**Minimum direct gaps of crystals of three elements**

We calculated the minimum direct gaps of 9 crystals of three elements with rev-vdW-DF2, running the calculations in Quantum ESPRESSO. The table gathers the results. Before these calculations, the crystal structures had been relaxed with a different method, r2SCAN. Unlike the other values, the mean atomic mass is simply worked out from the formula of each crystal.

```
crystal            minimum direct gap (eV)  mean atomic mass (u)
Zn2CdTe3 (C222_1)                     0.84                   104
GaAl3N4 (P-4m2)                       3.42                    26
Ga4As3P (Amm2)                        0.55                    67
B6Sb5P (P31m)                         1.16                    59
Al5Ga3N8 (Pm)                         3.25                    29
MgGeAs2 (I-42d)                       0.70                    62
Al4As3P (Amm2)                        1.41                    45
YCN (C2/m)                            1.25                    38
B2PN (Pmn2_1)                         0.87                    17
```

The largest minimum direct gap belongs to GaAl3N4 (3.42 eV), the smallest to Ga4As3P (0.55 eV). There is a tendency here, though not a strict law. A higher mean atomic mass generally goes with a smaller minimum direct gap. Not every pair follows this rule. Al4As3P has a higher mean atomic mass than B2PN (45 u against 17 u), yet its minimum direct gap is larger: 1.41 eV against 0.87 eV. Averaged over the 3 crystals that contain aluminium, the minimum direct gap is 2.69 eV, compared with 0.90 eV for the remaining crystals.